Band gaps for a set of crystals that contain nitrogen

This table gives band gaps for 6 crystals that contain nitrogen. None of these values are measured. They come from revPBE calculations carried out in Quantum ESPRESSO. We took the structures as relaxed with PBEsol and did not relax them again. Unlike the other columns, the mean atomic mass follows from the chemical formula and needs no calculation.

```
crystal  structure  band gap (eV)  mean atomic mass (u)
TiMoN       I4_1md          0.000                    53
Si3N4        Fd-3m          3.471                    20
AlGa2N3     P6_3mc          2.636                    35
Ge2N2O      Cmc2_1          2.783                    38
HfTa3N4       R-3m          0.000                    97
Sc2InN3     I4/mmm          0.582                    41
```

Crystals with a larger band gap mostly have a lower mean atomic mass, though this is a tendency and not a strict rule. The trend does not hold for Ge2N2O and AlGa2N3. The band gap is 2.783 eV for Ge2N2O and 2.636 eV for AlGa2N3, while the mean atomic mass is 38 u and 35 u respectively, so the mean atomic mass of Ge2N2O is higher.